The table below lists the Poisson's ratio, transverse speed of sound and volume per atom of 14 crystals that contain nickel, all calculated at the PET-OMat-S level with UPET.

\begin{tabular}{lrrrr}
\hline
crystal & structure & Poisson's ratio & transverse speed of sound (km/s) & volume per atom (Å³) \\
\hline
Al2In7Ni6 & R3 & 0.2887 & 2.5 & 17.26 \\
Fe2Ni2Mo & C2/m & 0.3420 & 2.7 & 12.04 \\
Fe2NiW2 & Cmmm & 0.3296 & 2.5 & 12.75 \\
Al3NiRhRu & P4mm & 0.2609 & 3.7 & 13.06 \\
NiAgAsCl & R3m & 0.3996 & 1.5 & 18.52 \\
Mn9Ni2Pt & P4/mmm & 0.2323 & 3.2 & 11.85 \\
MnFeNi4Pt2 & I4/mmm & 0.2672 & 2.8 & 12.52 \\
NiCu2Pt & Cmmm & 0.3479 & 2.2 & 12.67 \\
Co2NiCu & P3m1 & 0.3047 & 2.9 & 11.05 \\
ThAl8Ni4 & I4/mmm & 0.2311 & 3.7 & 14.85 \\
LaCoNiGe2 & P4/nmm & 0.3225 & 2.3 & 17.42 \\
NiPdSiGe & Pm & 0.3304 & 2.6 & 14.32 \\
Mg2Co3Ni3C2 & Pmmm & 0.3031 & 3.6 & 10.85 \\
NiPdBiSb & P3m1 & 0.3616 & 1.7 & 20.37 \\
\hline
\end{tabular}

Taken as a whole, the table shows the Poisson's ratio decreasing as the transverse speed of sound increases, albeit not in every case. Compare Fe2Ni2Mo with LaCoNiGe2: the transverse speed of sound is higher for Fe2Ni2Mo (2.7 km/s, against 2.3 km/s), whereas the Poisson's ratio is higher (0.3420, against 0.3225). At 0.3996, the Poisson's ratio of NiAgAsCl is the highest in the table, whereas that of ThAl8Ni4, at 0.2311, is the lowest.